Shear modulus, transverse speed of sound and minimum direct gap of crystals of space group R-3m

Calculated with PBEsol in Quantum ESPRESSO, the shear modulus, transverse speed of sound and minimum direct gap of 15 crystals of space group R-3m are summarized in the following table.

| crystal | shear modulus (GPa) | transverse speed of sound (km/s) | minimum direct gap (eV) |
|---|---|---|---|
| LiInS2 | 35.97 | 2.920 | 1.80 |
| RbYO2 | 51.41 | 3.166 | 3.75 |
| NaInS2 | 30.89 | 2.763 | 1.99 |
| ScGaIn2N4 | 107.21 | 3.835 | 1.29 |
| ScInS2 | 31.70 | 2.711 | 1.11 |
| Sr2HN | 31.52 | 2.766 | 1.78 |
| Ga4C3 | 102.57 | 4.101 | 1.21 |
| KInS2 | 25.78 | 2.588 | 2.12 |
| Y3InN4 | 101.86 | 3.938 | 1.38 |
| Ca2HN | 40.86 | 4.011 | 1.96 |
| Y2ScGaN4 | 86.77 | 3.833 | 1.35 |
| SnPbTe2 | 29.73 | 1.989 | 0.19 |
| KBiS2 | 24.55 | 2.244 | 1.71 |
| YSc2InN4 | 119.86 | 4.500 | 1.52 |
| KLaTe2 | 15.60 | 1.804 | 1.99 |

- With few exceptions, the transverse speed of sound is higher where the shear modulus is higher.
- Exceptions do occur. ScGaIn2N4 has a higher shear modulus than Ca2HN (107.21 GPa against 40.86 GPa), yet its transverse speed of sound is lower (3.835 km/s against 4.011 km/s).
- YSc2InN4 shows the highest transverse speed of sound in the set, 4.500 km/s, and KLaTe2 the lowest, 1.804 km/s.
- A steady fall of the transverse speed of sound is seen when one element is replaced by the next heavier one of its group: LiInS2 2.920 km/s, NaInS2 2.763 km/s, KInS2 2.588 km/s.